# Calculated values of density, mean nearest-neighbour distance and formation energy for crystals that contain lanthanum

We calculated the density, mean nearest-neighbour distance and formation energy of 10 crystals that contain lanthanum with MACE-MPA-0 in MACE 0.3.16. The table reports the results.

| crystal | density (g/cm³) | mean nearest-neighbour distance (Å) | formation energy (eV/atom) |
|---|---|---|---|
| LaSn2 (Cmce) | 7.006 | 3.160 | -0.550 |
| LaSe (rock salt) | 6.373 | 3.050 | -2.012 |
| LaSn2O6 (I-42m) | 5.882 | 2.112 | -2.023 |
| LaAuO2 (P6_3/mmc) | 7.795 | 2.128 | -2.349 |
| KLaTiRuO6 (P4mm) | 5.629 | 2.098 | -2.530 |
| CaLaInO4 (I4mm) | 5.577 | 2.137 | -2.625 |
| La2YAlO6 (P4/mmm) | 5.959 | 2.122 | -3.218 |
| LaScO3 (Pmm2) | 5.061 | 2.187 | -3.391 |
| LaY5Nb2O14 (C2/m) | 5.441 | 2.118 | -3.448 |
| La2YScO6 (P3m1) | 5.822 | 2.299 | -3.524 |

At 7.795 g/cm³, the density of LaAuO2 is the highest in the table. At the other end stands LaScO3, with 5.061 g/cm³. As a rule, a higher density goes with a higher formation energy, though the rule need not hold for every pair. LaAuO2 and LaSe form an exception. The density of LaAuO2 (7.795 g/cm³) is higher than that of LaSe (6.373 g/cm³). Even so, the formation energy of LaAuO2 (-2.349 eV/atom) is lower than that of LaSe (-2.012 eV/atom). LaSn2O6 and La2YAlO6 match closely in density, at 5.882 g/cm³ and 5.959 g/cm³ respectively. Their formation energies, -2.023 eV/atom and -3.218 eV/atom, do not.

Whether each of these crystals can actually be made is not settled by such calculations. Some are known only on paper.